**Nitrogen-doped crystals: change in volume per atom, substitution energy and distance to the site's neighbours**

Here are 9 nitrogen-doped crystals, each with its change in volume per atom, substitution energy and distance to the site's neighbours. The numbers come from calculations with MACE-MPA-0+D3(BJ), run in MACE.

| crystal | crystal structure | defect | change in volume (%) | substitution energy (eV) | mean distance to neighbours (Å) |
|---|---|---|---|---|---|
| LiBO2 | P2_1/c | N-doped, cell of 32 atoms | 2.631 | 5.49 | 1.3508 |
| MgZnCdO3 | Cm | N-doped, cell of 24 atoms | 0.474 | 5.20 | 2.0799 |
| MgTiO3 | C2/m | N-doped, cell of 30 atoms | 0.790 | 5.10 | 1.9447 |
| MgZn2O3 | Pmm2 | N-doped, cell of 48 atoms | 0.189 | 4.82 | 1.9603 |
| GeSnO4 | P2/c | N-doped, cell of 24 atoms | 0.467 | 4.39 | 2.0019 |
| Zn3Cd2O5 | Cm | N-doped, cell of 30 atoms | -0.369 | 4.19 | 2.0544 |
| Cs4SnS4 | P-43m | N-doped, cell of 36 atoms | 1.734 | 4.17 | 2.1068 |
| Sn4SeS7 | Pm | N-doped, cell of 24 atoms | -1.974 | 2.71 | 2.2011 |
| SiC | zinc blende | N-doped, cell of 32 atoms | -0.620 | -1.27 | 1.9282 |

Look down the table, and a pattern appears. A larger change in volume per atom generally goes with a higher substitution energy. N-doped Cs4SnS4 and N-doped MgZn2O3 go against this tendency. N-doped Cs4SnS4 has the larger change in volume per atom, 1.734 % against 0.189 %. Yet its substitution energy is lower, 4.17 eV against 4.82 eV. The change in volume per atom spans a range from -1.974 % for N-doped Sn4SeS7 to 2.631 % for N-doped LiBO2.

The defects carry no charge. Their energies refer to atoms exchanged with the pure elements.